We calculated the density of states near the Fermi level, volume per atom and density of 15 crystals of four elements with PBE in VASP 6.6.1. The table collects the results.

```
crystal,DOS within 0.2 eV of the Fermi level (states/eV per atom),volume per atom (Å³),density (g/cm³)
MgCuPCl (I-4m2),0.459,18.813,3.40
CaRuSO2 (P4/mmm),0.558,15.101,4.51
Na2AgSbO4 (P-6m2),0.233,15.465,4.56
Ga3InSbP3 (Pmm2),0.020,24.149,4.63
BaZrAl4Ge4 (P2/m),0.431,22.031,4.73
AlInB2As4 (R3m),0.072,19.925,4.82
AlIn3AsP3 (Pmmm),0.528,20.795,5.38
Ti3WSi3Ge (Pm),0.524,15.243,6.59
CoIrRuSi6 (I4mm),0.435,14.518,6.62
Al2NiCuRu (I4mm),0.534,13.120,7.02
TiWSiC (R3m),0.746,13.164,8.57
TiPtSiGe (Pmn2_1),0.405,16.287,8.76
TaNb2VC2 (Cm),0.375,13.372,9.14
VNiIr2Si4 (P4/mmm),0.412,12.734,9.88
Ta2NbMoC4 (R3m),0.396,11.034,11.26
```

The volume per atom ranges from 11.034 Å³ for Ta2NbMoC4 to 24.149 Å³ for Ga3InSbP3. As a tendency, a lower density is found together with a larger volume per atom.

Against this tendency, AlIn3AsP3 has a larger volume per atom than CaRuSO2 (20.795 Å³ and 15.101 Å³) and still a higher density (5.38 g/cm³ and 4.51 g/cm³). With a mean atomic mass of 67.4 u against 41.0 u for CaRuSO2, AlIn3AsP3 has the higher density even though its volume per atom is larger. Ga3InSbP3 and MgCuPCl also run counter to the trend, with volume per atom values of 24.149 Å³ and 18.813 Å³ but density values of 4.63 g/cm³ and 3.40 g/cm³, respectively, i.e., a larger volume per atom but a higher density for Ga3InSbP3. Since density is mean atomic mass over volume per atom, the heavier atoms of Ga3InSbP3 (67.3 u, compared with 38.6 u for MgCuPCl) outweigh its larger volume per atom and make it denser.